Films with (10-10) faces: electron affinity, band gap and ionisation energy

Below, 14 films with (10-10) faces are compared by their electron affinity, band gap and ionisation energy. Every entry is a calculated result, obtained with LDA in Quantum ESPRESSO.

```
crystal           crystal structure                     film  electron affinity (eV)  band gap (eV)  ionisation energy (eV)
Cs2ZrF6(10-10)                P-3m1                    5.4 Å                     0.9          6.624                     7.5
SiC(10-10)                 wurtzite         13.3 Å, H-capped                     2.7          2.458                     5.1
AlP(10-10)                 wurtzite                   16.6 Å                     4.1          1.677                     5.8
ScAlN2(10-10)                  R-3m                    3.5 Å                     3.0          1.634                     4.6
CdSe(10-10)                wurtzite                    3.7 Å                     4.1          1.621                     5.7
GaP(10-10)                 wurtzite                   13.2 Å                     4.2          1.164                     5.3
SiGe3(10-10)                 P6_3mc          6.8 Å, H-capped                     3.7          0.984                     4.7
GaAs(10-10)                       –  10 Å, As at the surface                     4.1          0.947                     5.1
AlInS3(10-10)              P6_3/mmc                    6.8 Å                     5.1          0.932                     6.1
GaCuO2(10-10)              P6_3/mmc                    5.1 Å                     4.4          0.864                     5.3
ZnS(10-10)                   P6_3mc                    4.3 Å                     4.4          0.700                     5.1
InN(10-10)                 wurtzite                    6.1 Å                     4.8          0.621                     5.4
RbFeMo2O8(10-10)              P-3m1                    9.7 Å                     4.7          0.505                     5.2
Ga3SbAs2(10-10)                   –  10 Å, Sb at the surface                     4.1          0.156                     4.3
```

- The band gap ranges from 0.156 eV for Ga3SbAs2(10-10) to 6.624 eV for Cs2ZrF6(10-10).
- Where the band gap is larger, the electron affinity is mostly smaller.
- AlInS3(10-10) and Ga3SbAs2(10-10) run against this tendency. AlInS3(10-10) has the larger band gap (0.932 eV against 0.156 eV), yet its electron affinity is larger (5.1 eV against 4.1 eV).
- AlP(10-10) and SiGe3(10-10) form a second exception. AlP(10-10) has the larger band gap of the two, at 1.677 eV against 0.984 eV. Its electron affinity, however, is larger than that of SiGe3(10-10), at 4.1 eV against 3.7 eV.